## Gallium vacancies in crystals that contain phosphorus: maximum gap near the Fermi level and maximum shift of a host atom

Calculations with PBEsol in VASP give the maximum gap near the Fermi level and maximum shift of a host atom of the 12 gallium vacancies in crystals that contain phosphorus shown in the table.

| crystal | crystal structure | defect | max. gap near the Fermi level (eV) | max. shift of a host atom (Å) |
|---|---|---|---|---|
| GaAlP2 | Pm | Ga vacancy (site 3 of 3), cell of 23 atoms | 1.202 | 0.16 |
| AlGa4In2P7 | Imm2 | Ga vacancy (site 1 of 4), cell of 27 atoms | 1.088 | 0.16 |
| Ga5InP6 | Pmm2 | Ga vacancy (site 2 of 3), cell of 23 atoms | 0.987 | 0.24 |
| AlGa4InP6 | Cm | Ga vacancy (site 3 of 4), cell of 23 atoms | 1.152 | 0.24 |
| AlGa5P6 | P3m1 | Ga vacancy (site 4 of 5), cell of 35 atoms | 0.946 | 0.27 |
| Ga5InAs4P2 | Pm | Ga vacancy (site 3 of 5), cell of 23 atoms | 0.367 | 0.30 |
| Al3Ga3As4P2 | P3m1 | Ga vacancy (site 2 of 3), cell of 35 atoms | 0.418 | 0.32 |
| Ga3AsP2 | Cm | Ga vacancy (site 4 of 6), cell of 35 atoms | 0.804 | 0.32 |
| Al3Ga2AsP4 | R3m | Ga vacancy (next to 3 As and 1 P), cell of 29 atoms | 0.465 | 0.35 |
| GaIn2P3 | P3m1 | Ga vacancy, cell of 23 atoms | 0.670 | 0.50 |
| Al2GaBP3N | Amm2 | Ga vacancy, cell of 31 atoms | 0.786 | 0.52 |
| Ga2In3AsP4 | R3m | Ga vacancy (next to 4 P), cell of 29 atoms | 0.391 | 0.59 |

The largest maximum gap near the Fermi level in the table belongs to the Ga vacancy in GaAlP2, with 1.202 eV. The smallest belongs to the Ga vacancy in Ga5InAs4P2, with 0.367 eV. Crystals with a larger maximum shift of a host atom tend to have a smaller maximum gap near the Fermi level. Compare the Ga vacancy in Al2GaBP3N and the Ga vacancy in Ga5InAs4P2: the maximum shift of a host atom is 0.52 Å for the Ga vacancy in Al2GaBP3N and 0.30 Å for the Ga vacancy in Ga5InAs4P2, so the Ga vacancy in Al2GaBP3N has the larger maximum shift of a host atom. Its maximum gap near the Fermi level, however, is larger: 0.786 eV against 0.367 eV. For the 5 entries that contain arsenic, the maximum gap near the Fermi level averages 0.489 eV. For all other entries it averages 0.976 eV.